This memo covers 7 crystals of three elements. Their formation energy and Fermi velocity were calculated with the unnamed plane-wave code using LDA, and the results are tabulated below. The mean atomic mass is not a calculated result: it follows directly from the chemical formula.

```
crystal,formation energy (eV/atom),mean Fermi velocity (×10⁵ m/s),mean atomic mass (u)
Sc2AlCo (P4/mmm),-0.458,3.48,44.0
Ti2AlMo (Heusler),-0.329,3.15,54.7
GaNiAs (half-Heusler),-0.321,7.14,67.8
In2GeS (R3m),-0.180,3.94,83.6
FeCoNi (Imm2),0.025,2.26,57.8
In2AsP (P-4m2),0.063,9.62,83.9
SiPb2C (R3m),0.843,6.65,113.6
```

Of the crystals listed, In2AsP has the highest Fermi velocity (9.62 ×10⁵ m/s) and FeCoNi the lowest (2.26 ×10⁵ m/s). The data suggest that the mean atomic mass is generally higher for crystals with a higher Fermi velocity. Sc2AlCo and FeCoNi are an exception: the Fermi velocity of Sc2AlCo is higher (3.48 ×10⁵ m/s against 2.26 ×10⁵ m/s), but its mean atomic mass of 44.0 u is lower than that of FeCoNi (57.8 u).